**Calculated substitution energy, distance to the site's neighbours and change in volume per atom of silver-doped crystals**

We calculated the substitution energy, distance to the site's neighbours and change in volume per atom of 14 silver-doped crystals. The method was SevenNet-l3i5, and the program was SevenNet.

\begin{tabular}{lrrrrr}
\hline
crystal & crystal structure & defect & substitution energy (eV) & mean distance to neighbours (Å) & change in volume (\%) \\
\hline
SrF2 & fluorite & Ag-doped, cell of 24 atoms & 9.13 & 2.4741 & -0.798 \\
ZnCdSi2As4 & I-4 & Ag-doped, cell of 40 atoms & 0.70 & 2.5951 & -0.542 \\
YPtBi & half-Heusler & Ag-doped, cell of 24 atoms & 1.38 & 2.9852 & 0.574 \\
Pd & fcc & Ag-doped, cell of 27 atoms & -0.16 & 2.8224 & 0.606 \\
GaAs & wurtzite & Ag-doped, cell of 36 atoms & 1.50 & 2.5589 & 0.626 \\
Si3GeO8 & C2 & Ag-doped, cell of 24 atoms & 10.86 & 1.9936 & 0.959 \\
LiCl & rock salt & Ag-doped, cell of 54 atoms & 3.02 & 2.7021 & 1.334 \\
ZnCd3SeS3 & Pm & Ag-doped, cell of 32 atoms & 1.69 & 2.6050 & 1.347 \\
Mg3Zn5O8 & P3m1 & Ag-doped, cell of 48 atoms & 3.59 & 2.3026 & 1.348 \\
Al2Ru & I4/mmm & Ag-doped, −0.5\% biaxial strain in the (001) plane, cell of 27 atoms & 2.21 & 2.8319 & 1.645 \\
AlCuIr & Pmmm & Ag-doped, cell of 24 atoms & 0.33 & 2.8914 & 1.912 \\
MgTa2O6 & P4\_2/mnm & Ag-doped, cell of 36 atoms & 6.40 & 2.2703 & 2.151 \\
NiCu & P4/mmm & Ag-doped, cell of 32 atoms & 0.35 & 2.6084 & 2.177 \\
Ni3PtSi4 & Pm & Ag-doped, cell of 32 atoms & 2.41 & 2.6448 & 2.551 \\
\hline
\end{tabular}

The distance to the site's neighbours does not follow the change in volume per atom in any clear way here. The change in volume per atom is largest for Ag-doped Ni3PtSi4 (2.551 %) and smallest for Ag-doped SrF2 (−0.798 %).

We treat the defects as neutral. Atoms are exchanged with the pure elements in the energies given.